Computed elastic constant C11, Poisson's ratio and maximum zone-centre phonon frequency without LO shift for crystals of space group I-4m2

Calculated values of elastic constant C11, Poisson's ratio and maximum zone-centre phonon frequency without LO shift for 12 crystals of space group I-4m2 are collected in the table. The calculations used MACE-MPA-0 in MACE 0.3.16.

| crystal | C11 (GPa) | Poisson's ratio | max. phonon at Γ, no LO shift (cm⁻¹) |
|---|---|---|---|
| HfNbO4 | 250.1 | 0.3646 | 451.66 |
| ScTaSi2O8 | 363.4 | 0.2992 | 998.15 |
| Cd5TeSe2S2 | 65.3 | 0.3538 | 247.87 |
| CdHgTeSe | 59.0 | 0.3376 | 147.70 |
| YTi2TaO8 | 311.6 | 0.4085 | 875.73 |
| LaTaSi2O8 | 314.2 | 0.3295 | 1000.95 |
| SrNiWAs2 | 113.8 | 0.3531 | 190.57 |
| BaFeCoAs2 | 143.1 | 0.3283 | 266.47 |
| YTaSi2O8 | 352.9 | 0.3072 | 1014.26 |
| FeCoNi2 | 254.3 | 0.2903 | 246.51 |
| KFeNiAs2 | 79.9 | 0.2939 | 247.32 |
| SnSbO4 | 224.5 | 0.3921 | 537.79 |

Here, knowing the Poisson's ratio of a crystal says little about its elastic constant C11. The 3 crystals that contain iron have a mean Poisson's ratio of 0.3042, the others one of 0.3495. For FeCoNi2 and KFeNiAs2, similar values of Poisson's ratio, 0.2903 and 0.2939, come with distinct values of elastic constant C11, 254.3 GPa and 79.9 GPa. Of the crystals in the table, YTi2TaO8 has the highest Poisson's ratio, 0.4085, and FeCoNi2 the lowest Poisson's ratio, 0.2903.